We begin with a table of 13 crystals that contain gallium and their formation energy and mean nearest-neighbour distance. The values come from calculations with MACE-MPA-0, carried out in MACE. The mean atomic mass in the table is not a result of the calculations. It follows directly from the formula.

<table>
<tr><th>crystal</th><th>structure</th><th>formation energy (eV/atom)</th><th>mean nearest-neighbour distance (Å)</th><th>mean atomic mass (u)</th></tr>
<tr><td>ScGa2</td><td>P6/mmm</td><td>−0.5603</td><td>2.670</td><td>61.5</td></tr>
<tr><td>Al2GaIn2Sb5</td><td>Imm2</td><td>−0.1422</td><td>2.714</td><td>96.2</td></tr>
<tr><td>AlGaO3</td><td>Cc</td><td>−2.5260</td><td>1.804</td><td>28.9</td></tr>
<tr><td>GaBSb2</td><td>R3m</td><td>0.2703</td><td>2.392</td><td>81.0</td></tr>
<tr><td>Ga4As3P</td><td>R3m</td><td>−0.3654</td><td>2.444</td><td>66.8</td></tr>
<tr><td>GaAl3N4</td><td>P-4m2</td><td>−1.2223</td><td>1.911</td><td>25.8</td></tr>
<tr><td>AlGa3Sb3As</td><td>P3m1</td><td>−0.1925</td><td>2.609</td><td>84.5</td></tr>
<tr><td>AlGaIn4As6</td><td>P3m1</td><td>−0.2847</td><td>2.589</td><td>83.8</td></tr>
<tr><td>Sc3GaCu4O8</td><td>P-3m1</td><td>−2.2350</td><td>1.912</td><td>36.7</td></tr>
<tr><td>Ga3InSb4</td><td>P-43m</td><td>−0.1431</td><td>2.717</td><td>101.4</td></tr>
<tr><td>Ga3SbAs2</td><td>Imm2</td><td>−0.2683</td><td>2.519</td><td>80.1</td></tr>
<tr><td>GaBAsN</td><td>Pmn2_1</td><td>−0.1737</td><td>1.826</td><td>42.4</td></tr>
<tr><td>MgGa6Fe6</td><td>P6/mmm</td><td>−0.1922</td><td>2.544</td><td>59.8</td></tr>
</table>

- There is a tendency in the table for the mean nearest-neighbour distance to be larger where the mean atomic mass is higher.
- The tendency is not without exceptions. Compare GaBSb2 with ScGa2: the mean atomic mass of GaBSb2, 81.0 u, is higher than the 61.5 u of ScGa2, and yet the mean nearest-neighbour distance of GaBSb2, 2.392 Å, is smaller than that of ScGa2, 2.670 Å.
- The mean nearest-neighbour distance ranges from 1.804 Å for AlGaO3 to 2.717 Å for Ga3InSb4.